Distance to the site's neighbours, density of states near the Fermi level and change in volume per atom across point defects in crystals that contain zirconium

The table below covers 8 point defects in crystals that contain zirconium and gives the distance to the site's neighbours, density of states near the Fermi level and change in volume per atom of each. r2SCAN calculations in VASP 6.6.1 supply every value.

```
crystal    crystal structure                      defect  mean distance to neighbours (Å)  DOS within 0.4 eV of the Fermi level (states/eV per atom)  change in volume (%)
ZrHfN2                  Pmma                      25% Pb                           2.5147                                                       0.29                 5.738
ZrTi2CN2                P3m1                     12.5% B                           2.1918                                                       0.30                 1.466
Zr2Ti2CN3               R-3m   F-doped, cell of 32 atoms                           2.3879                                                       0.32                 1.092
ZrHf3N4                Pm-3m   C-doped, cell of 32 atoms                           2.2489                                                       0.29                 0.520
Zr6CN5                  Cmmm                       20% O                           2.3281                                                       0.34                −0.065
ZrCuSi2               P4/nmm                    12.5% Hf                           2.8579                                                       0.37                −0.336
Zr                       hcp  Ti-doped, cell of 36 atoms                           3.1707                                                       1.05                −0.697
ZrHfV4                 F-43m  Ti-doped, cell of 24 atoms                           3.0132                                                       1.94                −0.888
```

ZrHfN2 with 25% Pb has the largest change in volume per atom in the table, at 5.738 %, and Ti-doped ZrHfV4 has the smallest, at −0.888 %. The data show a tendency for the change in volume per atom to fall as the density of states near the Fermi level rises, so crystals with a higher density of states near the Fermi level mostly show a smaller change in volume per atom. The tendency does not hold for ZrTi2CN2 with 12.5% B and C-doped ZrHf3N4. Although ZrTi2CN2 with 12.5% B has a higher density of states near the Fermi level (0.30 states/eV per atom, against 0.29 states/eV per atom for C-doped ZrHf3N4), its change in volume per atom of 1.466 % is larger than the 0.520 % of C-doped ZrHf3N4. The mean change in volume per atom is 1.750 % among the 5 crystals that contain nitrogen and −0.640 % among the others.